# Density of states near the Fermi level and Fermi velocity of crystals of the Cu3Au type

The density of states near the Fermi level and Fermi velocity were calculated for 10 crystals of the Cu3Au type. The method is WC. The program is FLEUR MaX-R8.1. All structures had been relaxed with PBEsol first. That is a different method from the one used here. The mean atomic mass is not a calculated result. It follows from the formula.

| crystal | DOS within 0.2 eV of the Fermi level (states/eV per atom) | mean atomic mass (u) | mean Fermi velocity (×10⁵ m/s) |
|---|---|---|---|
| Zn3In | 0.299 | 78 | 15.61 |
| InCd3 | 0.337 | 113 | 14.34 |
| Ag3Hg | 0.265 | 131 | 12.28 |
| ZnAg3 | 0.267 | 97 | 11.74 |
| Mg3Sn | 0.403 | 48 | 9.51 |
| AuSn3 | 0.373 | 138 | 9.38 |
| AuRh3 | 1.998 | 126 | 2.85 |
| GaFe3 | 0.533 | 59 | 2.61 |
| Ti3Al | 0.942 | 43 | 2.37 |
| Fe3Si | 0.930 | 49 | 2.11 |

The Fermi velocity and the density of states near the Fermi level tend to move in opposite directions. A higher Fermi velocity mostly goes with a lower density of states near the Fermi level. One exception is Zn3In. It has a higher Fermi velocity than Ag3Hg (15.61 ×10⁵ m/s against 12.28 ×10⁵ m/s), but a higher density of states near the Fermi level (0.299 states/eV per atom against 0.265 states/eV per atom). The density of states near the Fermi level is highest for AuRh3 (1.998 states/eV per atom) and lowest for Ag3Hg (0.265 states/eV per atom).